Calculated distance to the site's neighbours and change in volume per atom of point defects in crystals that contain oxygen

Each row holds one of 11 point defects in crystals that contain oxygen, together with its distance to the site's neighbours and change in volume per atom. The values come from SevenNet-0+D3(BJ) calculations run in SevenNet 0.13.0.

| crystal | crystal structure | defect | mean distance to neighbours (Å) | change in volume (%) |
|---|---|---|---|---|
| MgZnSiO4 | I2_12_12_1 | Al-doped, cell of 28 atoms | 1.8015 | −0.3 |
| HfSn3O8 | C2/m | 6.25% N | 2.1251 | 1.1 |
| TiGe3O8 | C2/m | 11.1% Bi | 2.1694 | 4.5 |
| KBe2BO3F2 | R32 | S-doped, cell of 36 atoms | 2.0464 | 7.2 |
| NaNO3 | R-3c | 8.33% F | 1.9941 | 1.6 |
| MgCdS2O8 | Amm2 | 6.25% N | 1.5562 | −1.3 |
| Li2TaNbO6 | R3 | W-doped, cell of 40 atoms | 1.9629 | 0.2 |
| LaSc2AlO6 | R3 | Ga-doped, cell of 40 atoms | 2.0532 | 0.8 |
| HfSiO4 | F-43m | B-doped, cell of 24 atoms | 1.4790 | −3.2 |
| Sr3Ti2O7 | I4/mmm | Fe-doped, cell of 24 atoms | 1.9680 | −0.1 |
| MgZn2CdO4 | Pm | 25% Cu | 2.0373 | −0.4 |

Crystals with a larger distance to the site's neighbours mostly have a larger change in volume per atom as well, though the rule does not hold for every pair. Against this tendency, MgZn2CdO4 with 25% Cu has a larger distance to the site's neighbours than W-doped Li2TaNbO6 (2.0373 Å against 1.9629 Å) but a smaller change in volume per atom (−0.4 % against 0.2 %). S-doped KBe2BO3F2 and Ga-doped LaSc2AlO6 have nearly the same distance to the site's neighbours (2.0464 Å and 2.0532 Å) but clearly different change in volume per atom: 7.2 % against 0.8 %. At the top end of the change in volume per atom range stands S-doped KBe2BO3F2 with 7.2 %. The bottom end is B-doped HfSiO4 with −3.2 %.